Using PBEsol calculations run in SIESTA 5.4.2, the minimum optical phonon frequency, elastic constant C33 and Young's modulus were determined for 13 crystals of two elements. The results are shown below.

| crystal | structure | min. optical phonon at Γ (cm⁻¹) | C33 (GPa) | Young's modulus (GPa) |
|---|---|---|---|---|
| WP | WC type | 401.07 | 552 | 377.00 |
| NbP | WC type | 339.95 | 414 | 294.06 |
| WSi | WC type | 327.34 | 419 | 293.31 |
| LiBi | P4/mmm | 200.00 | 41 | 39.31 |
| CuAg | P4/mmm | 161.65 | 156 | 123.86 |
| WSi2 | P6_222 | 153.68 | 443 | 386.65 |
| NaN3 | R-3m | 135.86 | 97 | 16.49 |
| WO2 | rutile | 128.17 | 542 | 402.46 |
| ZrO2 | P4_2/nmc | 127.23 | 341 | 229.01 |
| NaGe2 | CdI2 type | 122.84 | 32 | 43.05 |
| Ge3C | P-4m2 | 109.58 | 172 | 158.20 |
| Si3Sn | R3m | 72.94 | 154 | 116.20 |
| Ba2Mg | I4/mcm | 41.48 | 26 | 24.81 |

On the whole, the elastic constant C33 follows the Young's modulus, with crystals of higher Young's modulus mostly showing a higher elastic constant C33. The trend does not hold for every pair. For NaGe2 the Young's modulus is 43.05 GPa, higher than the 16.49 GPa of NaN3, but the elastic constant C33 of NaGe2 is 32 GPa, which is lower than the 97 GPa found for NaN3. Taking the 4 crystals that contain tungsten as one group, their mean Young's modulus comes to 364.86 GPa, against 116.11 GPa for all other crystals in the table. The two ends of the range in Young's modulus are marked by WO2, with 402.46 GPa, and by NaN3, with 16.49 GPa.